The maximum gap near the Fermi level and distance to the site's neighbours shown here were calculated for 9 point defects in crystals that contain hafnium with GPAW at the PBE+D3(BJ) level.

```
crystal   crystal structure                                                                defect  max. gap near the Fermi level (eV)  mean distance to neighbours (Å)
HfS2              CdI2 type                       8.33% N, +3% biaxial strain in the (0001) plane                               0.709                           2.0693
HfSeS                  P2/m                                             P-doped, cell of 24 atoms                               0.332                           2.5384
Hf2SeS3                P3m1  Sc-doped, −1.5% biaxial strain in the (0001) plane, cell of 24 atoms                               0.347                           2.5450
HfSnS4                P-3m1                                             P-doped, cell of 24 atoms                               0.447                           2.5768
HfO2              CdI2 type                                            Se-doped, cell of 27 atoms                               3.304                           2.6546
HfSe2             CdI2 type                                            Lu-doped, cell of 27 atoms                               0.314                           2.7541
ZrHfS4                 P2/m                                            Bi-doped, cell of 24 atoms                               0.859                           2.7565
ZrHf3S8                C2/m                                                              12.5% Br                               0.567                           2.7626
ZrHfSeS3               P3m1                                             I-doped, cell of 24 atoms                               0.304                           2.9439
```

Maximum gap near the Fermi level and distance to the site's neighbours do not appear to be linked in any clear way here. Crystals that contain zirconium, 3 in number, average 2.8210 Å in distance to the site's neighbours, compared with 2.5230 Å for the rest.